# Maximum gap near the Fermi level and maximum atomic spin moment in point defects in crystals that contain magnesium, calculated values

Values of maximum gap near the Fermi level and maximum atomic spin moment for 17 point defects in crystals that contain magnesium. They were calculated in the unnamed code with HSE06. Relaxation of the structures was done earlier, with PBEsol.

| crystal | crystal structure | defect | max. gap near the Fermi level (eV) | max. spin moment of an atom (μB) |
|---|---|---|---|---|
| Mg3ZnSi4N8 | P1 | N vacancy (site 2 of 8), cell of 31 atoms | 1.7 | 0.07 |
| MgIn2S4 | spinel | Na-doped, cell of 28 atoms | 2.5 | 0.11 |
| Mg2SiO4 | P-3m1 | 12.5% Na | 5.8 | 0.15 |
| MgZnSi2O6 | R3 | Sb-doped, cell of 40 atoms | 3.5 | 0.16 |
| MgZnSn2O6 | R3 | Zn-on-Sn antisite (site 2 of 2), cell of 40 atoms | 2.7 | 0.26 |
| MgGeN2 | R-3m | far pair of C dopants, cell of 28 atoms | 2.6 | 0.30 |
| Mg2Zn5O7 | R3m | Ag-doped, cell of 42 atoms | 1.6 | 0.37 |
| MgZnO2 | P4/mmm | N-doped, cell of 32 atoms | 1.9 | 0.43 |
| MgScGaSnN4 | Pm | C-doped, +3.6% biaxial strain in the (100) plane, cell of 32 atoms | 1.7 | 0.44 |
| MgZn7O8 | Amm2 | 6.25% N | 1.6 | 0.49 |
| MgZn6CdO8 | Cm | N-doped, cell of 32 atoms | 1.5 | 0.50 |
| Mg4ZnO5 | Immm | N-doped, cell of 50 atoms | 3.2 | 0.52 |
| MgZnSi2N4 | Pc | Si vacancy (site 1 of 2), cell of 31 atoms | 2.3 | 0.56 |
| Mg2GeSnO6 | R3 | Sn vacancy, cell of 39 atoms | 2.3 | 0.62 |
| MgTaNbO6 | P-42_1m | Mg-on-Ta antisite, cell of 36 atoms | 3.1 | 0.64 |
| MgCoGeO4 | Imma | O vacancy (next to 1 Co, 1 Ge and 2 Mg), cell of 27 atoms | 2.3 | 2.50 |
| MgMn4O6 | P-1 | Cr-doped, cell of 33 atoms | 2.0 | 3.90 |

For maximum atomic spin moment, the top value is 3.90 μB, for Cr-doped MgMn4O6. The bottom value is 0.07 μB, for the N vacancy in Mg3ZnSi4N8. In this table, maximum gap near the Fermi level and maximum atomic spin moment show no clear relation.